## Table: maximum atomic spin moment, maximum gap near the Fermi level and distance to the site's neighbours for point defects in crystals that contain nitrogen

For this entry we calculated the maximum atomic spin moment, maximum gap near the Fermi level and distance to the site's neighbours of 17 point defects in crystals that contain nitrogen, using r2SCAN as implemented in VASP.

```
crystal,crystal structure,defect,max. spin moment of an atom (μB),max. gap near the Fermi level (eV),mean distance to neighbours (Å)
SiC2N4,Pn-3m,"Ga-doped, cell of 56 atoms",0.1,4.63,1.8539
Ge2SiN4,I-42d,"B-doped, cell of 28 atoms",0.1,2.87,1.5967
Si5GeN8,I-4,20% In,0.1,2.57,2.0421
Zr3Ge3N8,C2,"Ga-doped, cell of 28 atoms",0.2,1.92,2.0185
Si2Ge3SnN8,Pm,"In-doped, cell of 28 atoms",0.2,2.17,2.0279
CaCN2,R-3m,"B-doped, cell of 32 atoms",0.3,3.77,1.3288
Al5GaN6,P3m1,5.56% C,0.3,3.63,1.9595
Y3Sc2AlN6,P3m1,5.56% C,0.3,0.30,2.4314
YScAlInN4,Cm,"C-doped, cell of 32 atoms",0.3,0.78,2.3422
AlN,wurtzite,5.56% C,0.3,3.49,1.9589
GaAlN2,Cm,"C-doped, cell of 24 atoms",0.3,2.27,1.9724
SiGe5N8,Pm,20% Sb,0.3,0.46,2.0682
Y2ScIn3N6,C2,16.7% C,0.4,0.65,2.4136
H4NF,P6_3mc,"C-doped, cell of 36 atoms",0.4,3.03,1.2411
CuCSN,R3m,25% Co,1.8,1.51,1.8878
Hf3N4,I-43d,16.7% Mn,2.9,0.49,2.3109
Al3InN4,P-43m,"Fe-doped, cell of 32 atoms",3.9,2.11,1.9677
```

Where the maximum gap near the Fermi level is larger, the distance to the site's neighbours is usually smaller. For Si5GeN8 with 20% In and CuCSN with 25% Co the rule breaks down. The maximum gap near the Fermi level is 2.57 eV for Si5GeN8 with 20% In and 1.51 eV for CuCSN with 25% Co, while the distance to the site's neighbours is 2.0421 Å for Si5GeN8 with 20% In and 1.8878 Å for CuCSN with 25% Co, so the distance to the site's neighbours of Si5GeN8 with 20% In is larger. No crystal in the table has a maximum gap near the Fermi level above that of Ga-doped SiC2N4 (4.63 eV) or below that of Y3Sc2AlN6 with 5.56% C (0.30 eV).